# Bulk modulus, Young's modulus and formation energy across a set of crystals that contain germanium

We calculated the bulk modulus, Young's modulus and formation energy of 9 crystals that contain germanium with PBEsol, running the calculations in GPAW 26.7.0. The table gathers the results. The mean atomic mass was not calculated in the usual sense. You can get it from the formula alone.

| crystal | structure | bulk modulus (GPa) | mean atomic mass (u) | Young's modulus (GPa) | formation energy (eV/atom) |
|---|---|---|---|---|---|
| Ba3Ge2 | P4_32_12 | 32.1 | 111 | 42.71 | -0.5670 |
| Ge3SeS2 | P-3m1 | 70.1 | 60 | 124.84 | -0.2798 |
| Si3Ge | P-4m2 | 87.8 | 39 | 143.93 | 0.0136 |
| Si2GeC | I2_12_12_1 | 131.0 | 35 | 218.36 | 0.2313 |
| ZnNi2Ge | Heusler | 178.3 | 64 | 113.32 | -0.2875 |
| WMoSi2Ge2 | P4mm | 205.7 | 80 | 397.96 | -0.3113 |
| HfGeN2 | P4/mmm | 207.1 | 70 | 223.62 | -0.6528 |
| WSiGe | I4mm | 212.6 | 95 | 397.92 | -0.2165 |
| Mo3Ge | Pm-3n | 256.8 | 90 | 332.02 | -0.2121 |

For bulk modulus, the table runs from 32.1 GPa for Ba3Ge2 up to 256.8 GPa for Mo3Ge. In this table, bulk modulus and Young's modulus tend to move in the same direction, with a higher bulk modulus in most cases pairing with a higher Young's modulus. The trend breaks for ZnNi2Ge and Si3Ge: ZnNi2Ge has a higher bulk modulus (178.3 GPa, against 87.8 GPa for Si3Ge), but the Young's modulus of ZnNi2Ge is lower, at 113.32 GPa against 143.93 GPa.